For 8 crystals of space group C2/m I computed the net spin moment per atom and density of states near the Fermi level with LDA. The calculations were carried out in SIESTA, and the table summarizes the results. For the geometries, I used structures relaxed beforehand with a different method, PBEsol.

| crystal | net moment per atom (μB) | DOS within 0.2 eV of the Fermi level (states/eV per atom) |
|---|---|---|
| Li2VGaO4 | 0.250 | 0.351 |
| Mn2Cu3 | 1.226 | 0.812 |
| FeCo2Pd2 | 1.364 | 0.997 |
| Fe6Ru | 1.988 | 1.033 |
| CoIr2Ru3 | 0.000 | 1.045 |
| CoRh | 0.960 | 1.440 |
| Co2Rh | 1.029 | 1.630 |
| Ni5Pd2 | 0.571 | 1.687 |

Across this set, the density of states near the Fermi level does not follow the net spin moment per atom in any clear way. I find the highest density of states near the Fermi level for Ni5Pd2 (1.687 states/eV per atom) and the lowest density of states near the Fermi level for Li2VGaO4 (0.351 states/eV per atom).